**Crystals that contain oxygen, calculated band gap, density and mean nearest-neighbour distance**

We ran WC calculations in GPAW 26.7.0 for 15 crystals that contain oxygen and report their band gap, density and mean nearest-neighbour distance in the following table. Unlike the other columns, the mean atomic mass is simply worked out from the formula.

```
crystal,band gap (eV),density (g/cm³),mean nearest-neighbour distance (Å),mean atomic mass (u)
HgO (CsCl type),0.000,13.67,2.58,108.29
Hg2O (Pn-3m),0.000,10.18,2.23,139.06
HfPbO3 (P4mm),2.124,10.15,2.14,86.74
PbTiO3 (P4mm),1.631,7.98,2.00,60.61
Ag2O (Pn-3m),0.000,7.37,2.04,77.25
WO3 (P4/nmm),0.541,6.91,1.82,57.96
SnO2 (P4_2/mnm),0.997,6.89,2.06,50.24
Ti2SnPbO6 (I4mm),1.058,6.63,1.97,51.76
ScIn3O6 (R3),2.153,6.49,2.10,48.54
La2SeO2 (P-3m1),2.350,6.39,2.54,77.76
ScAl2InO6 (R3),3.481,5.12,1.93,30.97
TiO2 (P4_2/mnm),1.851,4.26,1.95,26.62
SnSiO4 (I-4),3.345,3.25,1.69,35.13
ZrSiO4 (P-6m2),5.104,2.18,1.71,30.55
TiSiO4 (F-43m),4.100,1.87,1.66,23.32
```

In most cases, the crystal with the larger band gap has the lower density. Compare HfPbO3 and SnO2: HfPbO3 has a larger band gap, 2.124 eV against 0.997 eV, and still its density of 10.15 g/cm³ is higher than the 6.89 g/cm³ of SnO2. The 3 crystals that contain silicon have a mean band gap of 4.183 eV, the others one of 1.349 eV.